The table below lists the density, formation energy and mean nearest-neighbour distance of 8 crystals that contain niobium, calculated with r2SCAN in GPAW. The mean atomic mass is included for comparison. It follows from the formula and was not calculated.

| crystal | density (g/cm³) | formation energy (eV/atom) | mean nearest-neighbour distance (Å) | mean atomic mass (u) |
|---|---|---|---|---|
| Nb5VN6 (P-6) | 7.509 | −1.30 | 2.0654 | 49.96 |
| Ta5NbN6 (Cm) | 13.158 | −1.35 | 2.0796 | 90.14 |
| NbVC (P3m1) | 6.891 | −0.55 | 2.0932 | 51.95 |
| TaNbP2 (Imm2) | 8.780 | −1.07 | 2.5328 | 83.95 |
| Nb2AsP (Cm) | 7.225 | −0.96 | 2.5584 | 72.93 |
| TiTaNb2Ru4 (Amm2) | 10.978 | −0.42 | 2.6746 | 102.36 |
| TaNbGa6 (P4/mmm) | 9.180 | −0.30 | 2.6829 | 86.52 |
| Nb6BiSb (Pm-3) | 9.812 | −0.21 | 2.7109 | 111.02 |

- Where the formation energy is higher, the mean nearest-neighbour distance is mostly larger as well.
- Nb5VN6 goes against this trend. Its formation energy is higher than that of Ta5NbN6, −1.30 eV/atom against −1.35 eV/atom. Yet its mean nearest-neighbour distance is smaller, 2.0654 Å against 2.0796 Å.
- At 2.7109 Å, the mean nearest-neighbour distance of Nb6BiSb is the largest listed here. The smallest value, 2.0654 Å, is that of Nb5VN6.